## Calculated band gap, formation energy and volume per atom of crystals that contain oxygen

The following table holds calculated band gap, formation energy and volume per atom for 15 crystals that contain oxygen. The calculations used PBEsol and were run in VASP 6.6.1. Only the mean atomic mass comes from the formula. It is not an outcome of the calculations.

| crystal | mean atomic mass (u) | band gap (eV) | formation energy (eV/atom) | volume per atom (Å³) |
|---|---|---|---|---|
| K3W2Br10O (I4/mmm) | 81 | 0.000 | -1.216 | 30.06 |
| BaZrHfPbO6 (Pmmm) | 71 | 3.401 | -3.010 | 14.28 |
| Ba2RuPbO6 (P4/mmm) | 68 | 0.000 | -1.780 | 14.65 |
| Nd2PdO4 (I4/mmm) | 66 | 0.000 | -2.611 | 13.28 |
| Ba3Ta2NiO9 (P-3m1) | 65 | 1.449 | -2.841 | 13.28 |
| Ag2SiPbO4 (P-6m2) | 64 | 0.369 | -0.848 | 15.16 |
| Ba3Al2SnO8 (Cm) | 51 | 1.925 | -2.631 | 13.61 |
| VAlSe2O2 (Cmmm) | 45 | 0.000 | -1.385 | 14.28 |
| BaMn4O8 (R-3m) | 37 | 0.000 | -2.018 | 13.21 |
| Na3InO2 (Pmmm) | 36 | 0.000 | -0.948 | 17.20 |
| VGaO3 (R-3) | 34 | 0.000 | -2.108 | 9.84 |
| MgGa2O4 (I4/mmm) | 33 | 0.000 | -1.449 | 10.56 |
| Ca2ZnO3 (P-3m1) | 32 | 3.070 | -2.473 | 12.16 |
| TiSi2GeN4O2 (P1) | 26 | 2.629 | -1.498 | 13.28 |
| TiSi2GeO8 (Pm) | 25 | 1.349 | -2.610 | 8.87 |

The volume per atom ranges from 8.87 Å³ for TiSi2GeO8 to 30.06 Å³ for K3W2Br10O. Crystals with a higher mean atomic mass tend to have a larger volume per atom as well, though not without exception.

Nd2PdO4 and Na3InO2 depart from this pattern. The mean atomic mass is higher for Nd2PdO4 (66 u) than for Na3InO2 (36 u), yet the volume per atom of Nd2PdO4, at 13.28 Å³, is smaller than the 17.20 Å³ found for Na3InO2. The comparison of Ba3Ta2NiO9 with VAlSe2O2 gives one more exception. The mean atomic mass is higher for Ba3Ta2NiO9 (65 u) than for VAlSe2O2 (45 u), whereas Ba3Ta2NiO9's volume per atom of 13.28 Å³ is smaller than the 14.28 Å³ found for VAlSe2O2.

The band gaps obtained with PBEsol are typically smaller than those found by measurement. These calculations leave open whether all the crystals can be made, and a number of them exist only on paper.